## Calculated gap between filled and empty levels, maximum atomic spin moment and outward shift of the neighbours of point defects in crystals that contain vanadium

For 9 point defects in crystals that contain vanadium, the gap between filled and empty levels, maximum atomic spin moment and outward shift of the neighbours were calculated with r2SCAN. The calculations were run in VASP 6.6.1, and the results are collected in the table.

```json
[
  {"crystal": "Li6VCl8", "crystal structure": "Fm-3m", "defect": "Cl vacancy (5-fold site), cell of 29 atoms", "gap between filled and empty levels (eV)": 1.43, "max. spin moment of an atom (μB)": 2.9, "mean outward shift of neighbours (Å)": 0.02},
  {"crystal": "YVO4", "crystal structure": "I4_1/amd", "defect": "V vacancy, cell of 35 atoms", "gap between filled and empty levels (eV)": 1.18, "max. spin moment of an atom (μB)": 0.4, "mean outward shift of neighbours (Å)": -0.45},
  {"crystal": "HfTi2VO8", "crystal structure": "Pm", "defect": "O vacancy (site 8 of 8), cell of 23 atoms", "gap between filled and empty levels (eV)": 0.63, "max. spin moment of an atom (μB)": 1.0, "mean outward shift of neighbours (Å)": -0.04},
  {"crystal": "TiVO3", "crystal structure": "R3c", "defect": "Ti vacancy, cell of 39 atoms", "gap between filled and empty levels (eV)": 0.22, "max. spin moment of an atom (μB)": 2.1, "mean outward shift of neighbours (Å)": 0.19},
  {"crystal": "HfVO4", "crystal structure": "Pmn2_1", "defect": "V-on-Hf antisite, cell of 24 atoms", "gap between filled and empty levels (eV)": 0.16, "max. spin moment of an atom (μB)": 1.4, "mean outward shift of neighbours (Å)": -0.09},
  {"crystal": "TaVO5", "crystal structure": "Pnma", "defect": "O vacancy (site 1 of 4), cell of 27 atoms", "gap between filled and empty levels (eV)": 0.00, "max. spin moment of an atom (μB)": 1.5, "mean outward shift of neighbours (Å)": 0.32},
  {"crystal": "RbVBr3", "crystal structure": "P6_3/mmc", "defect": "Rb vacancy, cell of 29 atoms", "gap between filled and empty levels (eV)": 0.00, "max. spin moment of an atom (μB)": 2.5, "mean outward shift of neighbours (Å)": 0.04},
  {"crystal": "YV2InO8", "crystal structure": "I-4", "defect": "O vacancy (3-fold site), cell of 23 atoms", "gap between filled and empty levels (eV)": 0.00, "max. spin moment of an atom (μB)": 1.2, "mean outward shift of neighbours (Å)": 0.02},
  {"crystal": "MgV2O6", "crystal structure": "C2/m", "defect": "V vacancy, cell of 26 atoms", "gap between filled and empty levels (eV)": 0.00, "max. spin moment of an atom (μB)": 0.8, "mean outward shift of neighbours (Å)": -0.07}
]
```

- Among the listed crystals, the outward shift of the neighbours is largest for the O vacancy in TaVO5, at 0.32 Å, and smallest for the V vacancy in YVO4, at -0.45 Å.
- When the crystals are compared by outward shift of the neighbours, those with the larger values are mostly found to have a larger maximum atomic spin moment too.
- An exception is found for the O vacancy in TaVO5 and the Cl vacancy in Li6VCl8: the outward shift of the neighbours of the O vacancy in TaVO5 is larger (0.32 Å against 0.02 Å), yet its maximum atomic spin moment is smaller (1.5 μB against 2.9 μB).
- Another exception is given by the O vacancy in HfTi2VO8 and the V-on-Hf antisite in HfVO4. The larger outward shift of the neighbours is found for the O vacancy in HfTi2VO8 (-0.04 Å against -0.09 Å), but its maximum atomic spin moment of 1.0 μB is smaller than the 1.4 μB of the V-on-Hf antisite in HfVO4.